Below are 6 point defects in crystals that contain manganese. Their maximum gap near the Fermi level and maximum atomic spin moment come from calculations with LDA, run in SIESTA. These results rest on structures relaxed with PBEsol, which is another method than the one used here.

```
crystal     crystal structure                                                defect  max. gap near the Fermi level (eV)  max. spin moment of an atom (μB)
MgMnS3                    R-3                            Cr-doped, cell of 30 atoms                                 0.3                              2.49
CsKMnH6                 F-43m                            Cr-doped, cell of 36 atoms                                 1.9                              2.86
MnZnAl4Te8                 C2                     Al interstitial, cell of 29 atoms                                 0.3                              4.26
MnZnS2                   P3m1                            Sn-doped, cell of 36 atoms                                 0.2                              4.45
MnNiF4                   Cmmm                            Ga-doped, cell of 24 atoms                                 0.6                              4.54
MnCdTe2                    Cm  Te vacancy (next to 1 Cd and 3 Mn), cell of 31 atoms                                 0.8                              4.56
```

Knowing the maximum atomic spin moment of a crystal here tells us little about its maximum gap near the Fermi level. The two are not clearly related.